## Status of the volume per atom, density and minimum direct gap calculations for crystals that contain beryllium

In this round I calculated volume per atom, density and minimum direct gap for 9 crystals that contain beryllium using SIESTA 5.4.2 with revPBE, and I list the values here. The mean atomic mass in the table is not a calculated result. It follows directly from the formula of each crystal.

| crystal | structure | mean atomic mass (u) | volume per atom (Å³) | density (g/cm³) | minimum direct gap (eV) |
|---|---|---|---|---|---|
| BeSe | wurtzite | 44.0 | 17.7 | 4.12 | 4.277 |
| BeSe | zinc blende | 44.0 | 17.5 | 4.19 | 4.501 |
| ZnBeSe2 | P3m1 | 58.1 | 21.4 | 4.50 | 2.241 |
| BeTe | wurtzite | 68.3 | 23.0 | 4.93 | 3.462 |
| ZnBeCd2Se4 | Pm | 76.9 | 25.9 | 4.94 | 1.076 |
| BeTe | zinc blende | 68.3 | 22.8 | 4.98 | 3.658 |
| BeCd2HgS4 | Pm | 70.3 | 23.5 | 4.98 | 1.171 |
| BeCd2HgSe4 | Pm | 93.8 | 27.2 | 5.73 | 0.571 |
| La2BeSnO6 | R-3 | 50.2 | 12.3 | 6.75 | 3.473 |

I see a general tendency for a higher mean atomic mass to go with a smaller minimum direct gap. The trend does not hold for BeTe (zinc blende) and ZnBeSe2. Although the mean atomic mass of BeTe (zinc blende) is higher (68.3 u compared with 58.1 u), its minimum direct gap of 3.658 eV is larger than the 2.241 eV of ZnBeSe2. I split the table: the mean minimum direct gap is 0.939 eV for the 3 crystals that contain cadmium and 3.602 eV for the remaining ones.

Some of these crystals exist only on paper, and calculations of this kind cannot show whether each of them can be made.